### Worked example: outward shift of the neighbours, defect formation energy and maximum shift of a host atom of point defects in crystals that contain arsenic

The table below lists the outward shift of the neighbours, defect formation energy and maximum shift of a host atom of 18 point defects in crystals that contain arsenic, all calculated with SevenNet-0 in SevenNet 0.13.0.

```
crystal         crystal structure                                              defect  mean outward shift of neighbours (Å)  defect formation energy (eV)  max. shift of a host atom (Å)
B3AsP2                      I-4m2  B vacancy (next to 2 As and 2 P), cell of 29 atoms                                 -0.02                           1.1                            0.1
Al3As2P                     I-4m2         Al vacancy (next to 4 As), cell of 29 atoms                                 -0.28                           2.4                            0.3
Al3GaB2As6                     Cm           B vacancy (site 2 of 2), cell of 35 atoms                                  0.08                           0.0                            0.2
AlGa2As3                       Cm          Ga vacancy (site 2 of 4), cell of 23 atoms                                 -0.25                           2.2                            0.3
Ga2AsN                      P-4m2                 Ga-on-As antisite, cell of 32 atoms                                  0.00                           0.8                            0.2
AlGa4As5                      I-4                        Al vacancy, cell of 39 atoms                                 -0.27                           2.3                            0.3
AlGa5As6                     P3m1   Ga-on-As antisite (site 2 of 6), cell of 36 atoms                                  0.02                           1.4                            0.1
AlIn2As3                     P3m1          Al vacancy (site 1 of 2), cell of 47 atoms                                 -0.19                           2.4                            0.3
Ga2SbAs                       R3m                        Sb vacancy, cell of 27 atoms                                 -0.45                           1.6                            0.7
AlGaInAs3                    Imm2                 Al-on-Ga antisite, cell of 30 atoms                                 -0.02                          -0.3                            0.0
Al7GaAs8                     C2/m          Al vacancy (site 4 of 4), cell of 31 atoms                                  0.13                           0.5                            0.3
GaAlAs2                        Cm          Ga vacancy (site 1 of 2), cell of 31 atoms                                 -0.27                           2.1                            0.3
AlGa4Sb3As2                   R3m   Al-on-Sb antisite (site 3 of 3), cell of 30 atoms                                 -0.07                           0.9                            0.1
Al3Ga4InSb6As2                 Pm          Sb vacancy (site 6 of 6), cell of 31 atoms                                 -0.46                           2.2                            0.8
LaAs                    rock salt                        La vacancy, cell of 31 atoms                                  0.09                           4.9                            0.1
Ga3B2As5                      R3m    B-on-As antisite (site 4 of 5), cell of 30 atoms                                 -0.33                           2.6                            0.4
In6Sb2AsP3                   P3m1    Sb-on-P antisite (site 2 of 3), cell of 36 atoms                                  0.20                           0.2                            0.2
Ga2AsP                       P3m1    As-on-P antisite (site 3 of 3), cell of 36 atoms                                  0.07                           0.0                            0.1
```

Compare the outward shift of the neighbours with the maximum shift of a host atom: where the first is larger, the second is usually smaller. The tendency does not hold for the Al vacancy in Al7GaAs8 and the Al-on-Sb antisite in AlGa4Sb3As2. The outward shift of the neighbours of the Al vacancy in Al7GaAs8 is larger, 0.13 Å against -0.07 Å, but its maximum shift of a host atom, 0.3 Å, is larger than that of the Al-on-Sb antisite in AlGa4Sb3As2, 0.1 Å. Of the crystals in the table, the Sb-on-P antisite in In6Sb2AsP3 has the largest outward shift of the neighbours, 0.20 Å, and the Sb vacancy in Al3Ga4InSb6As2 has the smallest, -0.46 Å. All defects here are neutral. Their energies refer to atoms exchanged with the pure elements.